**Calculated effective hole mass, effective electron mass, formation energy and band gap of crystals of four elements**

In this table you will find 11 crystals of four elements. I computed their effective hole mass, effective electron mass, formation energy and band gap with PBEsol, running VASP.

| crystal | structure | hole mass (mₑ) | electron mass (mₑ) | formation energy (eV/atom) | band gap (eV) |
|---|---|---|---|---|---|
| ScTlSeS | P2_1/m | 0.3 | 0.866 | -1.32 | 0.474 |
| ZrHfSN2 | Cm | 0.5 | 0.577 | -1.76 | 0.867 |
| Cs2TeBrCl5 | I4mm | 1.8 | 0.571 | -1.36 | 2.373 |
| Al3Ga2As4P | R3m | 0.2 | 0.336 | -0.41 | 1.118 |
| K4Zn3CdO6 | P1 | 0.7 | 0.226 | -1.36 | 1.146 |
| KYSn2O6 | Amm2 | 1.6 | 0.223 | -2.17 | 1.405 |
| Y3AlIn2N6 | P3m1 | 2.3 | 0.186 | -0.98 | 1.006 |
| Zn6Te3Se2S | P31m | 0.2 | 0.098 | -0.51 | 0.397 |
| ZnHgSnSe4 | I-4 | 0.2 | 0.087 | -0.37 | 0.623 |
| Cd10Te8SeS | Pm | 0.1 | 0.052 | -0.40 | 0.315 |
| Al2InSb2As | I-4m2 | 0.1 | 0.044 | -0.16 | 0.344 |

Splitting the table into the 4 crystals that contain selenium and the rest, I find mean values of effective hole mass of 0.2 mₑ and 1.0 mₑ. On the whole, crystals with a larger effective hole mass also have a larger band gap, though the rule is not strict. I would point to ScTlSeS and Al3Ga2As4P as a case that goes against this. Although ScTlSeS has the larger effective hole mass (0.3 mₑ, compared with 0.2 mₑ), its band gap (0.474 eV) is smaller than that of Al3Ga2As4P (1.118 eV).